# Crystals of space group I-4m2 compared by lattice parameter c and elastic constant C44

This section collects lattice parameter c and elastic constant C44 for 17 crystals of space group I-4m2. The values are results of r2SCAN calculations carried out with GPAW. Note on the table: the mean atomic mass follows from the formula and is not an output of the calculations.

| crystal | mean atomic mass (u) | c (Å) | C44 (GPa) |
|---|---|---|---|
| Al3As2P | 43.6 | 16.826 | 60.75 |
| AlIn2P3 | 58.3 | 17.276 | 51.02 |
| Ga3SbP2 | 65.5 | 17.058 | 57.01 |
| Al2AgAsSe2 | 65.8 | 18.298 | 22.18 |
| Ga3SbAs2 | 80.1 | 17.444 | 51.99 |
| AlIn2As3 | 80.2 | 17.869 | 43.79 |
| In3As2P | 87.5 | 18.082 | 41.07 |
| ZnCd2Se3 | 87.9 | 18.064 | 26.35 |
| Cd3Se2S | 87.9 | 18.091 | 23.47 |
| Ga2InSb2P | 88.1 | 18.260 | 39.24 |
| Zn3Te2Se | 88.4 | 17.744 | 36.18 |
| In2AgAsSe2 | 95.1 | 18.579 | 21.09 |
| Ga2InSb2As | 95.5 | 18.429 | 38.53 |
| Zn2HgTe2Se | 110.9 | 18.402 | 28.21 |
| ZnCd2Te3 | 112.2 | 19.286 | 22.93 |
| Cd2HgTe2Se | 126.6 | 19.134 | 20.45 |
| Hg3Se2S | 132.0 | 18.311 | 20.35 |

- At the upper end of the elastic constant C44 column stands Al3As2P with 60.75 GPa. At the lower end stands Hg3Se2S with 20.35 GPa.
- There is a general tendency for the elastic constant C44 to be lower in crystals whose lattice parameter c is larger.
- An exception is found in Ga2InSb2As and Cd3Se2S. The lattice parameter c is 18.429 Å for Ga2InSb2As and 18.091 Å for Cd3Se2S, so Ga2InSb2As has the larger lattice parameter c, while its elastic constant C44, 38.53 GPa, is higher than that of Cd3Se2S, 23.47 GPa.